We look at the volume per atom and density of 13 crystals of two elements. The numbers are calculated, not measured. The method is BLYP, and the program is VASP. The mean atomic mass is not a calculated result. It follows directly from the formula.

<table>
<tr><th>crystal</th><th>volume per atom (Å³)</th><th>density (g/cm³)</th><th>mean atomic mass (u)</th></tr>
<tr><td>TiTe (rock salt)</td><td>24.24</td><td>6.0</td><td>88</td></tr>
<tr><td>PtRh (rock salt)</td><td>18.33</td><td>13.5</td><td>149</td></tr>
<tr><td>ZrB (P4/mmm)</td><td>18.22</td><td>4.7</td><td>51</td></tr>
<tr><td>ScAl3 (Cu3Au type)</td><td>17.90</td><td>2.9</td><td>31</td></tr>
<tr><td>Ta3Cu (I4/mmm)</td><td>17.68</td><td>14.2</td><td>152</td></tr>
<tr><td>TiAl (WC type)</td><td>17.23</td><td>3.6</td><td>37</td></tr>
<tr><td>ScF3 (ReO3 type)</td><td>17.16</td><td>2.5</td><td>25</td></tr>
<tr><td>CaH4 (Pm-3m)</td><td>15.37</td><td>1.0</td><td>9</td></tr>
<tr><td>CuPt (P4/nmm)</td><td>14.77</td><td>14.5</td><td>129</td></tr>
<tr><td>CuF2 (CdI2 type)</td><td>14.68</td><td>3.8</td><td>34</td></tr>
<tr><td>Cu3Au (Cu3Au type)</td><td>14.50</td><td>11.1</td><td>97</td></tr>
<tr><td>NiSi (P2_13)</td><td>12.25</td><td>5.9</td><td>43</td></tr>
<tr><td>TaN (WC type)</td><td>11.34</td><td>14.3</td><td>97</td></tr>
</table>

The volume per atom is largest for TiTe (24.24 Å³). It is smallest for TaN (11.34 Å³). Compare the density with the volume per atom. No clear pattern connects the two in this table. One rule links the quantities. Density equals mean atomic mass over volume per atom. In u and Å³, a factor of 1.6605 converts the result to g/cm³. Ta3Cu and TaN are a useful pair. They share nearly the same density (14.2 g/cm³ and 14.3 g/cm³). Yet their volume per atom is clearly different (17.68 Å³ and 11.34 Å³). Volumes from BLYP tend to be slightly too large. As a result, densities tend to be slightly too low.